Computed values for crystals of space group Pm that contain nitrogen: mean nearest-neighbour distance, formation energy and density

The table lists the mean nearest-neighbour distance, formation energy and density of 12 crystals of space group Pm that contain nitrogen, calculated with r2SCAN in the unnamed code.

| crystal | mean nearest-neighbour distance (Å) | formation energy (eV/atom) | density (g/cm³) |
|---|---|---|---|
| HfSi4GeN8 | 1.757 | -1.07 | 4.819 |
| TiNb2CN2 | 2.091 | -1.02 | 6.675 |
| ZrSi4GeN8 | 1.759 | -1.05 | 3.916 |
| TiSi2Ge3N8 | 1.782 | -0.73 | 4.319 |
| Ta2WCN2 | 2.076 | -0.77 | 14.348 |
| Ga6In2As5N3 | 2.158 | -0.22 | 5.836 |
| Al6In2As5N3 | 2.130 | -0.56 | 4.572 |
| Hf5GeN8 | 1.995 | -1.43 | 8.365 |
| Zr2As3S12N | 2.104 | -0.44 | 2.938 |
| MgGaInSnN4 | 2.020 | -0.39 | 5.838 |
| TiSi4GeN8 | 1.749 | -1.10 | 3.632 |
| AlIn5Sb4N2 | 2.390 | 0.01 | 5.870 |

As a tendency, a higher formation energy goes with a larger mean nearest-neighbour distance. A few crystals may depart from it. Not every pair follows the tendency. HfSi4GeN8 has the higher formation energy (-1.07 eV/atom, compared with -1.43 eV/atom for Hf5GeN8), yet its mean nearest-neighbour distance is smaller (1.757 Å, compared with 1.995 Å). Along the series TiSi4GeN8 -1.10 eV/atom, ZrSi4GeN8 -1.05 eV/atom, HfSi4GeN8 -1.07 eV/atom, where one element moves down its group, the formation energy does not change in one direction throughout. Among the crystals, 4 contain indium. Their mean formation energy is -0.29 eV/atom, while the other crystals have a mean of -0.95 eV/atom.